# Calculated band gap and volume per atom of crystals of space group P2/m that contain oxygen

In this example, 18 crystals of space group P2/m that contain oxygen are compared. Their band gap and volume per atom were calculated with PBE, using GPAW.

```
crystal    band gap (eV)  volume per atom (Å³)
Mg5ZnO6             3.43                  9.70
Hf3TiO8             2.29                 12.33
HfTi3O8             1.97                 11.23
HfSi3O8             1.77                  9.26
Nb2O5               1.70                 13.95
Zn4SiSnO8           1.55                 10.69
ZrSi2GeO8           1.55                  9.70
TiSi3O8             1.22                  8.76
Y4AsClO4            0.93                 17.34
VZn4AlO8            0.58                 10.52
Cu7AgO4             0.47                 14.06
Cu7AuO4             0.29                 14.07
InCu7O4             0.22                 14.78
IrRu2WO8            0.00                 10.95
HfV3O8              0.00                 10.81
Cu4SiSnO8           0.00                 10.69
Ta2NbWO8            0.00                 11.81
VAlCu4O8            0.00                 10.38
```

For Y4AsClO4, the volume per atom is largest in the table, at 17.34 Å³. For TiSi3O8, it is smallest, at 8.76 Å³. In this table, band gap and volume per atom are not related in any clear way. A mean volume per atom of 9.82 Å³ is found for the 5 crystals that contain silicon, and one of 12.46 Å³ for all the others.